# Table of degree of spin polarisation near the Fermi level and Fermi velocity: crystals of three elements

For 17 crystals of three elements, the degree of spin polarisation near the Fermi level and Fermi velocity were calculated with revTPSS using VASP, and the table gives the results. The geometries used here were relaxed with PBEsol in an earlier step. Of the quantities shown, the mean atomic mass is the one set by the formula alone.

| crystal | structure | mean atomic mass (u) | degree of spin polarisation (%) | mean Fermi velocity (×10⁵ m/s) |
|---|---|---|---|---|
| Co2NiRh | P3m1 | 69.87 | 47.32 | 3.2 |
| FeCoPt | Imm2 | 103.29 | 68.20 | 2.9 |
| NbCrN2 | P4/mmm | 43.23 | 0.25 | 6.1 |
| Fe2NiSi | F-43m | 49.62 | 44.24 | 3.3 |
| Fe2CoPd | P4/mmm | 69.26 | 56.82 | 3.8 |
| Co2NiCu | Cmmm | 60.03 | 67.78 | 2.9 |
| FeCo2Pt | P2/m | 92.20 | 61.65 | 3.1 |
| Co2RhIr | P3m1 | 103.25 | 1.00 | 3.5 |
| FeNiPd2 | P2/m | 81.84 | 68.25 | 3.2 |
| Co2NiPt | P3m1 | 92.91 | 59.90 | 3.8 |
| Co2RhRu | P3m1 | 80.46 | 10.32 | 3.6 |
| Ag2PtIr | P4/mmm | 150.76 | 14.22 | 4.0 |
| FeCoNi | I4mm | 57.82 | 72.29 | 2.2 |
| Co2RhIr | R-3m | 103.25 | 18.84 | 3.6 |
| MnFe2Co | P4/mmm | 56.39 | 23.74 | 2.4 |
| NiCu2Ag | R-3m | 73.41 | 15.89 | 5.5 |
| CoNiPd | P3m1 | 74.68 | 70.94 | 3.2 |

- FeCoNi has the highest degree of spin polarisation near the Fermi level, 72.29 %, while NbCrN2 has the lowest, 0.25 %.
- Crystals with a higher degree of spin polarisation near the Fermi level mostly have a lower Fermi velocity.
- Compare FeNiPd2 with MnFe2Co: the degree of spin polarisation near the Fermi level is 68.25 % against 23.74 %, while the Fermi velocity is 3.2 ×10⁵ m/s against 2.4 ×10⁵ m/s, so FeNiPd2 has the higher Fermi velocity despite the higher degree of spin polarisation near the Fermi level.
- A mean degree of spin polarisation near the Fermi level of 11.35 % holds for the 3 crystals that contain iridium. The remaining ones average 47.69 %.